# The minimum direct gap, mean nearest-neighbour distance and maximum zone-centre phonon frequency without LO shift of crystals of two elements

For this part of the work we calculated the minimum direct gap, mean nearest-neighbour distance and maximum zone-centre phonon frequency without LO shift of 7 crystals of two elements, using PBEsol as implemented in GPAW 26.7.0, and the results are collected in the table below.

```
crystal	structure	minimum direct gap (eV)	mean nearest-neighbour distance (Å)	max. phonon at Γ, no LO shift (cm⁻¹)
BaTe3	P-42_1m	0.74	3.1119	145.9
CdF2	rutile	2.71	2.2138	453.4
NiF2	rutile	1.15	1.9845	493.6
K2Pt	antifluorite	1.48	3.2312	119.2
ZrC	zinc blende	0.48	2.1815	532.8
MgSe	rock salt	2.53	2.7240	191.4
SiSn	R-3m	0.44	2.4702	447.0
```

Knowing the minimum direct gap of a crystal in this table tells us little about its maximum zone-centre phonon frequency without LO shift. Of all the entries, CdF2 shows the largest minimum direct gap, namely 2.71 eV, and SiSn the smallest, namely 0.44 eV.